The following table contains calculated mean nearest-neighbour distance, minimum optical phonon frequency and Debye temperature for 13 crystals of space group Cmmm. The calculations used PET-OMAD-S as implemented in UPET.

```
crystal,mean nearest-neighbour distance (Å),min. optical phonon at Γ (cm⁻¹),elastic Debye temperature (K)
ScAlGa2N4,2.083,142,760.12
Ti4Al3Si,2.751,128,532.05
TaWO4,1.986,117,503.54
TaSbO5,1.905,-156,423.86
Ti2TaRu3,2.661,91,393.40
HfV2Si3,2.495,31,378.38
AlW,2.690,51,365.60
TiNbMo2,2.693,97,314.61
Mg2SnPbS4,2.761,11,288.97
Li7Pb2,2.768,37,245.88
Cd2SnPbS4,2.780,30,238.35
TiTa,2.792,15,158.42
ZrTa,2.891,62,155.67
```

The largest and smallest values of the mean nearest-neighbour distance are those of ZrTa (2.891 Å) and TaSbO5 (1.905 Å). Crystals with a larger mean nearest-neighbour distance generally have a lower Debye temperature. Contrary to this tendency, the Debye temperature of Ti4Al3Si (532.05 K) is higher than that of HfV2Si3 (378.38 K), even though the mean nearest-neighbour distance of Ti4Al3Si (2.751 Å) is larger than that of HfV2Si3 (2.495 Å). Where a phonon frequency in the table is negative, the frequency is imaginary. This signifies that the structure is not stable in the form shown.